## Mean nearest-neighbour distance and surface energy of films with (001) faces

This table covers 7 films with (001) faces. Listed are mean nearest-neighbour distance and surface energy, calculated at the EAM level with LAMMPS.

| crystal | crystal structure | film | mean nearest-neighbour distance (Å) | surface energy (J/m²) |
|---|---|---|---|---|
| W(001) | bcc | 15.9 Å | 2.704 | 2.72 |
| FeMo2(001) | Fmmm | 12.9 Å | 2.567 | 2.41 |
| Al(001) | fcc | 22.1 Å | 2.835 | 1.00 |
| Pd(001) | Fd-3m | 4.8 Å | 2.552 | 1.70 |
| Cu(001) | fcc | 19.6 Å | 2.549 | 1.29 |
| NiPd3(001) | C2/c | 6.6 Å | 2.627 | 1.52 |
| Pt(001) | fcc | 15.6 Å | 2.725 | 1.65 |

Surface energy does not follow mean nearest-neighbour distance in any clear way across this table. At the top of the mean nearest-neighbour distance range is Al(001) with 2.835 Å. At the bottom is Cu(001) with 2.549 Å.